We calculated the maximum shift of a host atom and defect formation energy of 9 silicon vacancies in crystals that contain silicon with r2SCAN, using VASP 6.6.1. The results are collected in the table.

| crystal | crystal structure | defect | max. shift of a host atom (Å) | defect formation energy (eV) |
|---|---|---|---|---|
| Hf3Si2 | P4/mbm | Si vacancy, cell of 29 atoms | 0.0 | 1.49 |
| SiGeO4 | P-42_1m | Si vacancy, cell of 23 atoms | 0.1 | 15.24 |
| WMoSi4 | Cmmm | Si vacancy (next to 2 Mo, 5 Si and 3 W), cell of 35 atoms | 0.1 | 2.88 |
| W3MoSi6Ge2 | Pm | Si vacancy (next to 2 Ge, 3 Si and 5 W), cell of 23 atoms | 0.1 | 2.45 |
| Si3Ge | Pm | Si vacancy (site 9 of 9), cell of 23 atoms | 0.3 | 3.27 |
| Si3SnO8 | Immm | Si vacancy (site 1 of 2), cell of 35 atoms | 0.3 | 14.48 |
| Si11Ge | Pmm2 | Si vacancy (site 5 of 7), cell of 23 atoms | 0.3 | 3.61 |
| Si | Cmcm | Si vacancy (site 1 of 3), cell of 35 atoms | 0.3 | 3.84 |
| Si4GeSn | C222_1 | Si vacancy (next to 2 Ge and 2 Sn), cell of 23 atoms | 0.4 | 2.11 |

The defect formation energy ranges from 1.49 eV for the Si vacancy in Hf3Si2 to 15.24 eV for the Si vacancy in SiGeO4. For this set of crystals, the defect formation energy and the maximum shift of a host atom appear to vary independently of each other. We treat the defects as neutral, and the energies given are for exchange of atoms with the pure elements.